Results for crystals of space group Pm: bulk modulus, density and Young's modulus

This table gives the bulk modulus, density and Young's modulus for 18 crystals of space group Pm. The values come from calculations with PET-OMat-S, done in UPET. The mean atomic mass in the table was not calculated. It is taken from the formula. Not every crystal here has been made. Calculations of this kind cannot tell whether it can be. Some are known only on paper.

\begin{tabular}{lrrrr}
\hline
crystal & bulk modulus (GPa) & mean atomic mass (u) & density (g/cm³) & Young's modulus (GPa) \\
\hline
Ta4NbWCN5 & 307 & 90.22 & 13.0 & 433.2 \\
Ni3RuSi4 & 179 & 48.69 & 6.4 & 230.2 \\
MnCo2Ni6Pd3 & 169 & 70.35 & 9.5 & 197.0 \\
Ir4SiGe3 & 182 & 126.86 & 13.4 & 194.0 \\
Ni2Pd2Ir4Si5Ge3 & 166 & 91.09 & 10.3 & 179.5 \\
TaSbO5 & 176 & 54.67 & 6.4 & 176.0 \\
MgGaInSnN4 & 126 & 47.95 & 5.7 & 174.8 \\
NiPt3Si4 & 170 & 94.53 & 10.8 & 171.3 \\
Zr3TiAl3Sn & 101 & 65.15 & 5.6 & 128.8 \\
Al4Pt3Ir & 138 & 110.67 & 11.9 & 123.8 \\
Hf2TiNiSi4 & 113 & 71.98 & 7.6 & 116.9 \\
Co2Ag2SiGe3 & 97 & 72.45 & 7.7 & 90.5 \\
AlGaIn4P6 & 64 & 61.82 & 4.2 & 89.3 \\
TiCoNi2Ge4 & 117 & 64.34 & 7.3 & 84.8 \\
Zn3Pt3Sn2 & 91 & 127.35 & 11.9 & 74.6 \\
Mg2CdCuO4 & 104 & 36.07 & 4.5 & 67.4 \\
ScAlGa4In2As8 & 55 & 73.74 & 4.7 & 65.8 \\
Hg3Pt3Sn2 & 78 & 178.05 & 14.0 & 46.5 \\
\hline
\end{tabular}

The Young's modulus of Ta4NbWCN5 is 433.2 GPa, the highest in the table. The Young's modulus of Hg3Pt3Sn2 is 46.5 GPa, the lowest. In most cases, a higher bulk modulus goes with a higher Young's modulus. TiCoNi2Ge4 and Zr3TiAl3Sn go against this tendency. The bulk modulus of TiCoNi2Ge4 is higher, 117 GPa against 101 GPa. Yet its Young's modulus is lower, 84.8 GPa against 128.8 GPa.